Formation energy and mean nearest-neighbour distance computed for a set of crystals that contain gallium

This table holds the formation energy and mean nearest-neighbour distance for 10 crystals that contain gallium. None of it is measured: the numbers were computed with PET-OMAD-S, using UPET.

```
crystal    structure  formation energy (eV/atom)  mean nearest-neighbour distance (Å)
Sc3GaB2N6         Cm                     -1.0549                                1.757
AlGaB2N4         R3m                     -0.8447                                1.658
Ga3AlN4           Cm                     -0.8298                                1.921
Al3GaP4        P-43m                     -0.5249                                2.364
Al2Ga2P3N         Cm                     -0.4544                                2.114
ZnGa3N4        P-43m                     -0.3133                                1.947
Ga6As4PN          Cm                     -0.2485                                2.261
Ga3InSb4       P-43m                     -0.1012                                2.677
Mg6GaSb         Pmm2                     -0.0952                                3.040
Ga3InN4        Pm-3m                      0.0020                                2.181
```

Of all the entries, Mg6GaSb has the largest mean nearest-neighbour distance, at 3.040 Å, and AlGaB2N4 has the smallest, at 1.658 Å. Where the formation energy is higher, the mean nearest-neighbour distance is usually larger too. Take ZnGa3N4 (formation energy -0.3133 eV/atom, mean nearest-neighbour distance 1.947 Å) and Al3GaP4 (formation energy -0.5249 eV/atom, mean nearest-neighbour distance 2.364 Å). The first has the higher formation energy, but its mean nearest-neighbour distance is smaller, which goes against the trend. A further exception comes from comparing Ga3InN4 with Ga3InSb4. For formation energy, Ga3InN4 reaches 0.0020 eV/atom and Ga3InSb4 reaches -0.1012 eV/atom, so the formation energy of Ga3InN4 is higher. Even so, the mean nearest-neighbour distance of Ga3InN4 (2.181 Å) is smaller than that of Ga3InSb4 (2.677 Å).

These results do not show whether all the crystals here can be made. Some of them exist only on paper.